In this example, the unnamed code and PBEsol were used to calculate the change in volume per atom and distance to the site's neighbours for 9 gold-doped crystals, and the results are collected in the table below.

| crystal | crystal structure | defect | change in volume (%) | mean distance to neighbours (Å) |
|---|---|---|---|---|
| Ag | fcc | Au-doped, cell of 27 atoms | 0.1 | 2.872 |
| Mg2Ge | antifluorite | Au-doped, cell of 24 atoms | −1.1 | 2.762 |
| AlPt | P2_13 | Au-doped, cell of 64 atoms | 0.3 | 2.663 |
| Al4CuPt3 | R3 | Au-doped, cell of 32 atoms | 1.1 | 2.649 |
| CuPd | CsCl type | Au-doped, cell of 32 atoms | 0.5 | 2.593 |
| PdSe | P4_2/m | Au-doped, cell of 32 atoms | 0.6 | 2.495 |
| CaCuP | P6_3/mmc | Au-doped, cell of 24 atoms | 1.8 | 2.425 |
| GeNi2O4 | spinel | Au-doped, cell of 28 atoms | 3.7 | 2.257 |
| SiC | zinc blende | Au-doped, cell of 54 atoms | 1.4 | 2.108 |

Next, compare change in volume per atom and distance to the site's neighbours. In this table, a larger change in volume per atom usually goes along with a smaller distance to the site's neighbours. Not every pair follows it. Compare Au-doped Ag and Au-doped Mg2Ge: the change in volume per atom of Au-doped Ag is 0.1 %, that of Au-doped Mg2Ge is −1.1 %, but for the distance to the site's neighbours we find 2.872 Å for Au-doped Ag and 2.762 Å for Au-doped Mg2Ge, so the distance to the site's neighbours of Au-doped Ag is larger. A quick scan shows that the change in volume per atom ranges from −1.1 % for Au-doped Mg2Ge up to 3.7 % for Au-doped GeNi2O4.